### Table of calculated defect formation energy and density of states near the Fermi level for titanium vacancies

The following table contains 8 titanium vacancies. For each, the defect formation energy and density of states near the Fermi level were computed with PBE in VASP 6.6.1.

```
crystal	crystal structure	defect	defect formation energy (eV)	DOS within 0.4 eV of the Fermi level (states/eV per atom)
HfTiN2	Cmmm	Ti vacancy (site 2 of 2), cell of 23 atoms	2.262	0.3
TiB2	P6/mmm	Ti vacancy, cell of 23 atoms	2.297	0.2
TiAl6W	P4/mmm	Ti vacancy, cell of 31 atoms	2.700	0.4
HfTi2N3	P-3m1	Ti vacancy, cell of 23 atoms	3.087	0.3
HfTi3CN3	P4/mmm	Ti vacancy (next to 6 N), cell of 31 atoms	3.113	0.3
Ti4ZnSiC2	P-6m2	Ti vacancy (site 2 of 2), cell of 31 atoms	4.447	0.5
TiWC	P3m1	Ti vacancy, cell of 26 atoms	5.018	0.5
TiIrO4	I-4m2	Ti vacancy, cell of 29 atoms	8.340	0.6
```

The density of states near the Fermi level ranges from 0.2 states/eV per atom for the Ti vacancy in TiB2 to 0.6 states/eV per atom for the Ti vacancy in TiIrO4. Crystals with a higher density of states near the Fermi level tend to have a higher defect formation energy as well, although the relation is not strict.

Not every pair follows the trend, however. The Ti vacancy in TiAl6W has a higher density of states near the Fermi level than the Ti vacancy in HfTi3CN3, with 0.4 states/eV per atom compared with 0.3 states/eV per atom, but its defect formation energy of 2.700 eV is lower than the 3.113 eV of the Ti vacancy in HfTi3CN3. Among the crystals in the table, 3 contain hafnium. Their mean density of states near the Fermi level is 0.3 states/eV per atom, while that of the rest is 0.4 states/eV per atom. Defect energies are stated for neutral defects, with atoms exchanged with the pure elements.